Computed effective hole mass and band gap for crystals that contain scandium

For 17 crystals that contain scandium, the effective hole mass and band gap were calculated with optB88-vdW using SIESTA, and the results are collected below. The listed mean atomic mass derives from composition alone, not from the calculations.

```json
[
  {"crystal": "LiScO2 (P4_12_12)", "mean atomic mass (u)": 21, "hole mass (mₑ)": 4.9, "band gap (eV)": 4.304},
  {"crystal": "LiScO2 (P6_3/mmc)", "mean atomic mass (u)": 21, "hole mass (mₑ)": 1.1, "band gap (eV)": 3.828},
  {"crystal": "Sc2AsPO8 (I-4m2)", "mean atomic mass (u)": 27, "hole mass (mₑ)": 2.8, "band gap (eV)": 3.651},
  {"crystal": "Sc3AlN4 (Imm2)", "mean atomic mass (u)": 27, "hole mass (mₑ)": 0.4, "band gap (eV)": 0.942},
  {"crystal": "LiScS2 (R-3m)", "mean atomic mass (u)": 29, "hole mass (mₑ)": 0.5, "band gap (eV)": 1.485},
  {"crystal": "ScZn2PN4 (I-4)", "mean atomic mass (u)": 33, "hole mass (mₑ)": 1.4, "band gap (eV)": 2.381},
  {"crystal": "YScAlN3 (P3m1)", "mean atomic mass (u)": 34, "hole mass (mₑ)": 0.4, "band gap (eV)": 0.421},
  {"crystal": "ScTi2AgO6 (I-42m)", "mean atomic mass (u)": 34, "hole mass (mₑ)": 1.7, "band gap (eV)": 1.535},
  {"crystal": "Sc2AlInN4 (Cmmm)", "mean atomic mass (u)": 36, "hole mass (mₑ)": 0.3, "band gap (eV)": 0.943},
  {"crystal": "KScZr2O6 (P4/mmm)", "mean atomic mass (u)": 36, "hole mass (mₑ)": 1.3, "band gap (eV)": 1.660},
  {"crystal": "ScGa2N3 (I-4m2)", "mean atomic mass (u)": 38, "hole mass (mₑ)": 1.0, "band gap (eV)": 1.755},
  {"crystal": "LaScNb2O8 (Cm)", "mean atomic mass (u)": 41, "hole mass (mₑ)": 3.8, "band gap (eV)": 2.711},
  {"crystal": "ScTi2AuO6 (I-42m)", "mean atomic mass (u)": 43, "hole mass (mₑ)": 1.2, "band gap (eV)": 0.701},
  {"crystal": "Sc2Ge2S5 (P-3m1)", "mean atomic mass (u)": 44, "hole mass (mₑ)": 0.5, "band gap (eV)": 1.137},
  {"crystal": "ScGaIn2O6 (R3)", "mean atomic mass (u)": 44, "hole mass (mₑ)": 2.1, "band gap (eV)": 2.134},
  {"crystal": "YScIn2N4 (Pmm2)", "mean atomic mass (u)": 52, "hole mass (mₑ)": 0.7, "band gap (eV)": 1.148},
  {"crystal": "Sc2Te2ICl (P3m1)", "mean atomic mass (u)": 85, "hole mass (mₑ)": 0.7, "band gap (eV)": 1.041}
]
```

LiScO2 (P4_12_12) has the largest band gap (4.304 eV) and YScAlN3 the smallest band gap (0.421 eV). The band gap is usually larger where the effective hole mass is larger. Exceptions exist. One is ScTi2AuO6, whose effective hole mass of 1.2 mₑ is larger than the 0.5 mₑ of LiScS2, while its band gap of 0.701 eV is smaller than the 1.485 eV of LiScS2. Averaged over the 3 crystals that contain lithium, the band gap is 3.206 eV, against 1.583 eV for the rest.